### Results for crystals of the NiAs type: Fermi velocity and density of states near the Fermi level

For 6 crystals of the NiAs type, the table gives the Fermi velocity and density of states near the Fermi level as we calculate them with optB88-vdW, using VASP 6.6.1. All structures have already been relaxed with PBE, and we use them as they are. Unlike the other columns, the mean atomic mass follows directly from the formula.

```
crystal  mean Fermi velocity (×10⁵ m/s)  DOS within 0.2 eV of the Fermi level (states/eV per atom)  mean atomic mass (u)
CrP                                 3.4                                                      0.632                    41
TiS                                 2.6                                                      0.628                    40
CrAs                                4.0                                                      0.618                    63
CrSb                                4.5                                                      0.584                    87
SiSn                                9.3                                                      0.529                    73
NbN                                 4.5                                                      0.203                    53
```

The density of states near the Fermi level tends to fall as the Fermi velocity rises: where the Fermi velocity is higher, the density of states near the Fermi level is mostly lower. CrP and TiS go against this tendency: CrP has the higher Fermi velocity (3.4 ×10⁵ m/s against 2.6 ×10⁵ m/s), yet its density of states near the Fermi level is higher, 0.632 states/eV per atom against 0.628 states/eV per atom. The Fermi velocity ranges from 2.6 ×10⁵ m/s for TiS to 9.3 ×10⁵ m/s for SiSn. With one element moving down its group, the Fermi velocity rises each time, as the series CrP 3.4 ×10⁵ m/s, CrAs 4.0 ×10⁵ m/s, CrSb 4.5 ×10⁵ m/s shows.